Worked example: formation energy and Poisson's ratio of crystals that contain silver

All the values in the table below come from calculations, not measurements: PET-OMAD-S in UPET was used to work out the formation energy and Poisson's ratio of 13 crystals that contain silver.

| crystal | structure | formation energy (eV/atom) | Poisson's ratio |
|---|---|---|---|
| BaAgAs | P-6m2 | -0.7488 | 0.27 |
| LiAg7 | Fm-3m | -0.0650 | 0.34 |
| KNa3Ag8S6 | Cm | -0.4382 | 0.34 |
| Al3Ag | I4/mmm | 0.0289 | 0.36 |
| BeAg2SnSe4 | I-42m | -0.3136 | 0.36 |
| Cu2AgSn | Pmn2_1 | 0.0213 | 0.36 |
| TiZnAg2 | Heusler | -0.0291 | 0.37 |
| Li2AgBi | Pm-3m | -0.2953 | 0.38 |
| AlCu2Ag | Pm | -0.0347 | 0.38 |
| KAg3Br4 | Pm-3m | -0.6618 | 0.38 |
| Ag3AuSn4 | P2/m | -0.0512 | 0.39 |
| ScAlCuAgS4 | I-4 | -0.9696 | 0.39 |
| TiInAg2 | Heusler | -0.0409 | 0.40 |

The formation energy ranges from -0.9696 eV/atom for ScAlCuAgS4 up to 0.0289 eV/atom for Al3Ag. Sorting the table by Poisson's ratio does not put the formation energy into any recognisable order.